### Crystals with the hcp structure: volume per atom and density

We calculate the volume per atom and density of 8 crystals with the hcp structure with PBE+D3(BJ), using GPAW, and collect the results in the table below.

```json
[
  {"crystal": "Mg", "volume per atom (Å³)": 21.9, "density (g/cm³)": 1.84},
  {"crystal": "Ti", "volume per atom (Å³)": 16.4, "density (g/cm³)": 4.83},
  {"crystal": "Lu", "volume per atom (Å³)": 28.0, "density (g/cm³)": 10.37},
  {"crystal": "Hf", "volume per atom (Å³)": 21.9, "density (g/cm³)": 13.55},
  {"crystal": "Zr", "volume per atom (Å³)": 22.4, "density (g/cm³)": 6.77},
  {"crystal": "Sc", "volume per atom (Å³)": 23.4, "density (g/cm³)": 3.19},
  {"crystal": "Nd", "volume per atom (Å³)": 30.1, "density (g/cm³)": 7.95},
  {"crystal": "Y", "volume per atom (Å³)": 31.5, "density (g/cm³)": 4.68}
]
```

The volume per atom ranges from 16.4 Å³ for Ti to 31.5 Å³ for Y. No consistent trend links the density to the volume per atom among the crystals listed. The density of a crystal is its mean atomic mass over its volume per atom. A factor of 1.6605 converts this ratio from u/Å³ to g/cm³.